## Point defects in crystals that contain germanium and their distance to the site's neighbours and change in volume per atom

For 10 point defects in crystals that contain germanium, the distance to the site's neighbours and change in volume per atom were calculated with LDA. The program used was GPAW 26.7.0. The table below shows the results.

| crystal | crystal structure | defect | mean distance to neighbours (Å) | change in volume (%) |
|---|---|---|---|---|
| Ge | Ia-3 | C-doped, cell of 32 atoms | 2.04 | -3.638 |
| Ge3Sn | Pmn2_1 | 4.17% B | 2.12 | -3.365 |
| SiGeSn2 | Pmm2 | 6.25% As, +0.5% biaxial strain in the (001) plane | 2.59 | -0.646 |
| Si2Ge | P3m1 | P-doped, cell of 48 atoms | 2.38 | -0.327 |
| Ge7Sn | P3m1 | P-doped, cell of 32 atoms | 2.43 | -0.293 |
| TaSi3Ge4 | P-43m | 8.33% Al | 2.50 | 0.293 |
| SiGe | Cm | Ga-doped, cell of 36 atoms | 2.39 | 0.357 |
| TaMoSi3Ge | P4mm | 16.7% Zn | 2.65 | 1.050 |
| SiGe3 | P3m1 | 12.5% Bi, −0.75% biaxial strain in the (0001) plane | 2.65 | 1.345 |
| Si2GeSn | P3m1 | 25% Bi | 2.70 | 2.223 |

Si2GeSn with 25% Bi has the largest distance to the site's neighbours, 2.70 Å. C-doped Ge has the smallest, 2.04 Å. Crystals with a larger distance to the site's neighbours mostly have a larger change in volume per atom as well. This is a tendency, not a strict rule. The tendency does not hold for SiGeSn2 with 6.25% As and Ga-doped SiGe. For SiGeSn2 with 6.25% As, the distance to the site's neighbours is 2.59 Å and the change in volume per atom is -0.646 %. For Ga-doped SiGe, they are 2.39 Å and 0.357 %. So SiGeSn2 with 6.25% As has the larger distance to the site's neighbours but the smaller change in volume per atom. The mean distance to the site's neighbours is 2.55 Å for the 7 crystals that contain silicon and 2.20 Å for the crystals that do not.